Results for crystals that contain germanium: elastic constant C11, bulk modulus and shear modulus

The table covers 8 crystals that contain germanium. Their elastic constant C11, bulk modulus and shear modulus were obtained from calculations with PET-OMAD-S in UPET.

```
crystal           C11 (GPa)  bulk modulus (GPa)  shear modulus (GPa)
Ba5Ge3H (I4/mcm)       40.9                  24                 10.5
SrAuGe3 (I4mm)         94.0                  70                 23.4
Mg2SiGeSe6 (R3)       111.2                  61                 28.7
GePb5C4 (P3m1)        113.8                  72                 24.8
NbGe2 (I4/mmm)        205.8                 138                 94.7
Ti3InGe (Pm-3m)       232.7                  96                 28.0
Zn4Si3GeN8 (P-4)      288.3                 195                108.7
W2Ge (I4/mmm)         314.7                 253                 83.0
```

Where the bulk modulus is higher, the elastic constant C11 is usually higher too. Compare SrAuGe3 and Mg2SiGeSe6: bulk modulus 70 GPa and 61 GPa, elastic constant C11 94.0 GPa and 111.2 GPa. Despite the higher bulk modulus, SrAuGe3 has the lower elastic constant C11. The elastic constant C11 ranges from 40.9 GPa for Ba5Ge3H to 314.7 GPa for W2Ge.